Here we collect calculated values of the work function and surface energy for 12 films that contain niobium. Every value comes from PBE calculations run in GPAW.

```
crystal          crystal structure    film  work function (eV)  surface energy (J/m²)
Nb2SiC(110)                 P4/mmm   4.8 Å                 4.5                   0.40
TaNbN2(010)                 Pmc2_1  17.2 Å                 3.9                   0.97
TiNbN2(11-20)                 P3m1   4.8 Å                 3.4                   1.26
NbSiAs(100)                 P4/nmm   5.3 Å                 4.5                   1.92
NbPd2MoSi2(100)             Pmn2_1   5.6 Å                 4.5                   2.12
NbV(100)                      Cmmm   8.0 Å                 3.6                   2.27
Ta2NbRu3(110)               P4/mmm   4.3 Å                 4.3                   2.27
NbP(11-20)                 WC type   6.7 Å                 4.0                   2.30
TaNbRu2(110)                P4/mmm   6.5 Å                 4.5                   2.34
TaNbP2(010)                   Imm2   8.4 Å                 4.7                   2.73
TaNbC2(11-20)                 R-3m   4.7 Å                 4.1                   3.29
Hf5NbC6(010)                  C2/m   9.8 Å                 3.3                   3.48
```

Sorting the crystals by work function does not bring any clear order to the surface energy. For the surface energy, the extremes are Hf5NbC6(010) (3.48 J/m²) and Nb2SiC(110) (0.40 J/m²), the former being the highest and the latter the lowest.